## Results for crystals that contain nickel, shear modulus and elastic constant C12

For 9 crystals that contain nickel, shear modulus and elastic constant C12 were computed with PET-OMAD-S, using UPET 0.3.1, and are collected below.

| crystal | shear modulus (GPa) | C12 (GPa) |
|---|---|---|
| NiSe2 (Pa-3) | 47 | 67.9 |
| LaNi2Si2 (I4/mmm) | 58 | 74.7 |
| NiSb (NiAs type) | 53 | 74.9 |
| Ni3Sn (Cu3Au type) | 84 | 131.1 |
| Ni3S2 (R32) | 60 | 135.9 |
| GaNi (CsCl type) | 28 | 151.1 |
| LuNi2B2C (I4/mmm) | 75 | 160.4 |
| Ni4Mo (I4/m) | 93 | 168.2 |
| Ni3O4 (Fd-3m) | 25 | 211.8 |

Plotted against each other, elastic constant C12 and shear modulus scatter without a clear trend in this set. The highest elastic constant C12 in the table belongs to Ni3O4 (211.8 GPa), the lowest elastic constant C12 to NiSe2 (67.9 GPa).